The table below has 6 point defects in crystals that contain molybdenum in it. The columns are density of states near the Fermi level, substitution energy and distance to the site's neighbours. None of it is measured. It all comes from LDA runs in Quantum ESPRESSO 7.5.

\begin{tabular}{lrrrrr}
\hline
crystal & crystal structure & defect & DOS within 0.4 eV of the Fermi level (states/eV per atom) & substitution energy (eV) & mean distance to neighbours (Å) \\
\hline
WMoB4 & R3m & Se-doped, cell of 24 atoms & 0.255 & 3.80 & 2.12 \\
MoP & WC type & C-doped, cell of 36 atoms & 0.402 & 2.42 & 2.32 \\
TaWMo3P5 & P3m1 & C-doped, cell of 40 atoms & 0.389 & 2.08 & 2.33 \\
MoSiC2 & P3m1 & As-doped, cell of 32 atoms & 0.384 & 0.73 & 2.41 \\
Mo & bcc & Mg-doped, cell of 32 atoms & 0.580 & 0.63 & 2.75 \\
TiAl3Mo3 & R3 & Zr-doped, cell of 35 atoms & 0.792 & 0.56 & 2.80 \\
\hline
\end{tabular}

Order by the substitution energy, and the distance to the site's neighbours runs in exactly the reverse order. Which crystal has the largest distance to the site's neighbours? That's Zr-doped TiAl3Mo3, at 2.80 Å. The smallest belongs to Se-doped WMoB4, at 2.12 Å. We treat neutral defects only. Atoms are exchanged with the pure elements when we compute the energies.